**Crystals that contain bromine, calculated effective electron mass and band gap**

Table lists 9 crystals that contain bromine with effective electron mass and band gap, calculated with LDA in GPAW. Crystal structures were relaxed with PBE+D3(BJ) before these calculations. Mean atomic mass: taken from the formula, not computed.

```
crystal    structure  electron mass (mₑ)  band gap (eV)  mean atomic mass (u)
InAuBr4         C2/m               0.303            0.3                 105.2
MgZnBr4         P2/m               0.313            3.0                  68.2
GaAuBr4         C2/m               0.468            1.4                  97.7
BiBr3          P-31m               0.465            2.4                 112.2
GaAgBr4         C2/m               0.312            0.8                  82.9
AgSbBr2F2     Pmn2_1               0.345            1.7                  71.2
SiPBr           Ima2               0.473            0.8                  46.3
TaAsBr8         P2/m               0.452            0.4                  89.5
BeBr2           Ibam               0.287            5.0                  56.3
```

Effective electron mass and band gap show no consistent trend here.